**Films with (110) faces: ionisation energy and band gap**

The following 11 films with (110) faces were calculated with RPBE in SIESTA, and the table gives their ionisation energy and band gap. All calculations used geometries relaxed beforehand with PBEsol.

```
crystal      crystal structure                   film  ionisation energy (eV)  band gap (eV)
YSc2N3(110)             I4/mmm                  4.6 Å                    2.46           0.37
ScN(110)             rock salt                  9.5 Å                    2.79           0.43
Si3Ge2(110)               C2/m        7.7 Å, H-capped                    4.76           1.61
CuBr(110)          zinc blende                  7.9 Å                    5.32           1.57
AlN(110)           zinc blende                  7.7 Å                    5.32           2.46
ZrHfO4(110)             I4_1/a                  3.6 Å                    5.85           3.73
BaZnF4(110)             Cmc2_1                  8.0 Å                    5.98           5.32
BN(110)            zinc blende                  8.9 Å                    6.53           2.35
TiO2(110)                 C2/m                  3.6 Å                    7.23           3.19
SiO2(110)                    –  9 Å, O at the surface                    7.59           3.43
ScPO4(110)            I4_1/amd                  9.3 Å                    7.61           4.19
```

The ionisation energy ranges from 2.46 eV for YSc2N3(110) to 7.61 eV for ScPO4(110). The ionisation energy and the band gap broadly rise together: a higher ionisation energy usually comes with a larger band gap. The tendency does not hold for SiO2(110) compared with BaZnF4(110). With a higher ionisation energy (7.59 eV, against 5.98 eV for BaZnF4(110)), SiO2(110) has a smaller band gap, 3.43 eV against 5.32 eV. The 4 crystals that contain oxygen have a mean ionisation energy of 7.07 eV. For the others the mean is 4.74 eV.